Table of electron affinity and mean nearest-neighbour distance for films with (11-20) faces that contain arsenic

The table lists the electron affinity and mean nearest-neighbour distance of 15 films with (11-20) faces that contain arsenic, calculated with LDA in VASP.

```
crystal               crystal structure                   film  electron affinity (eV)  mean nearest-neighbour distance (Å)
Al3GaAsP3(11-20)                    R3m                  5.8 Å                     5.4                                2.340
Al2Ga2InAs5(11-20)                  R3m                  6.1 Å                     5.1                                2.445
Al2In3AsP4(11-20)                   R3m                  6.1 Å                     5.0                                2.413
Ga2InSbAs2(11-20)                  P3m1                  6.3 Å                     4.9                                2.493
AlIn4As2P3(11-20)                   R3m                  6.2 Å                     4.9                                2.483
Al3BAs4(11-20)                      R3m                  5.8 Å                     4.8                                2.251
GaInAsN(11-20)                     P3m1                  5.3 Å                     4.8                                2.131
Al2AsP(11-20)                      P3m1                  5.9 Å                     4.7                                2.349
BeSnAs2(11-20)                      R3m                  3.9 Å                     4.7                                2.278
Ga2In2As3P(11-20)                   R3m                 10.2 Å                     4.4                                2.440
LiAsO3(11-20)                       R-3                  4.8 Å                     4.4                                1.753
Al2Ga2In2As5P(11-20)                  –  8 Å, P at the surface                     4.3                                2.426
AlGa4As3P2(11-20)                   R3m                  3.9 Å                     4.0                                2.327
Al2BiAs(11-20)                      R3m                  4.2 Å                     3.8                                2.471
SrAgAs(11-20)                  P6_3/mmc                  4.4 Å                     3.4                                2.700
```

With 5.4 eV, Al3GaAsP3(11-20) showed the largest electron affinity of all entries. At the other end, the electron affinity of SrAgAs(11-20) was 3.4 eV. The electron affinity and the mean nearest-neighbour distance did not show any consistent trend with respect to each other in this set.